The table below lists the mean nearest-neighbour distance, effective electron mass and minimum direct gap of 7 crystals of space group R-3c, which I calculated with PBE in GPAW. I took the mean atomic mass directly from the formula, as it did not come out of the calculations.

| crystal | mean atomic mass (u) | mean nearest-neighbour distance (Å) | electron mass (mₑ) | minimum direct gap (eV) |
|---|---|---|---|---|
| KHgBr3 | 95.9 | 2.94 | 0.368 | 0.3 |
| Y2Se3 | 82.9 | 2.84 | 0.874 | 2.2 |
| Sc2Se3 | 65.4 | 2.69 | 1.090 | 1.2 |
| AlF3 | 21.0 | 1.83 | 0.542 | 7.4 |
| LuBO3 | 46.8 | 1.56 | 0.473 | 5.4 |
| GaBO3 | 25.7 | 1.51 | 0.527 | 3.6 |
| MnCO3 | 23.0 | 1.48 | 1.642 | 2.4 |

Crystals with a higher mean atomic mass mostly had a larger mean nearest-neighbour distance as well. This did not hold for GaBO3 compared with AlF3. With a higher mean atomic mass of 25.7 u against 21.0 u, GaBO3 still had a smaller mean nearest-neighbour distance, 1.51 Å against 1.83 Å. KHgBr3 had the largest mean nearest-neighbour distance in the table (2.94 Å), and MnCO3 had the smallest mean nearest-neighbour distance (1.48 Å).